This table gives mean nearest-neighbour distance and surface energy for 9 films with (110) faces that contain tungsten. None of these values are measured. They come from SevenNet-0 calculations carried out in SevenNet.

```
crystal         crystal structure   film  mean nearest-neighbour distance (Å)  surface energy (J/m²)
W(110)                        bcc  6.7 Å                                 2.71                    4.1
Nb2W3(110)                   C2/m  4.3 Å                                 2.55                    3.1
TiV2W(110)                Heusler  6.5 Å                                 2.61                    2.8
Ta3WMo2(110)               P4/mmm  9.0 Å                                 2.72                    2.7
Ta5RuW4(110)               P4/mmm  9.0 Å                                 2.67                    2.7
ReWB(110)                    Fmmm  8.1 Å                                 2.19                    2.5
TiNiWMo(110)                F-43m  6.6 Å                                 2.53                    2.3
WMoSi4(110)                  Imma  7.8 Å                                 2.51                    1.7
TiWSi2Ge2(110)               F222  4.1 Å                                 2.49                    1.5
```

Ta3WMo2(110) has the largest mean nearest-neighbour distance in the table (2.72 Å), and ReWB(110) the smallest (2.19 Å). Crystals with a larger mean nearest-neighbour distance mostly have a higher surface energy as well, though this is a tendency and not a strict rule. Compare Ta3WMo2(110) with Nb2W3(110). Although Ta3WMo2(110) has the larger mean nearest-neighbour distance (2.72 Å versus 2.55 Å), its surface energy of 2.7 J/m² is lower than the 3.1 J/m² of Nb2W3(110). WMoSi4(110) and ReWB(110) do not follow the tendency either. Although the mean nearest-neighbour distance of WMoSi4(110) is larger (2.51 Å versus 2.19 Å), WMoSi4(110) has a surface energy that is lower than that of ReWB(110), 1.7 J/m² versus 2.5 J/m². Although the mean nearest-neighbour distance of W(110) (2.71 Å) is close to that of Ta3WMo2(110) (2.72 Å), their surface energies differ clearly, at 4.1 J/m² and 2.7 J/m².